Values of Fermi velocity and density of states near the Fermi level for crystals that contain nickel

Calculations with PBEsol in CP2K gave Fermi velocity and density of states near the Fermi level for 7 crystals that contain nickel. The table collects the results. No calculation enters the mean atomic mass. It is fixed by the composition.

```
crystal,structure,mean Fermi velocity (×10⁵ m/s),DOS within 0.2 eV of the Fermi level (states/eV per atom),mean atomic mass (u)
NiSi,P4/mmm,5.14,0.413,43.4
Al2CoNi,P4/mmm,3.52,0.591,42.9
ZrAlNi2,Heusler,3.37,0.803,58.9
NiPtGe,I-4m2,8.48,0.312,108.8
TaNi,P4/nmm,4.44,0.531,119.8
MnNi,CsCl type,3.67,0.731,56.8
NiSb,NiAs type,6.13,0.505,90.2
```

The table shows a tendency. As the Fermi velocity grows, the density of states near the Fermi level mostly falls. The tendency fails for MnNi and Al2CoNi. The Fermi velocity is 3.67 ×10⁵ m/s for MnNi and 3.52 ×10⁵ m/s for Al2CoNi. The density of states near the Fermi level is 0.731 states/eV per atom for MnNi and 0.591 states/eV per atom for Al2CoNi, so that of MnNi is higher.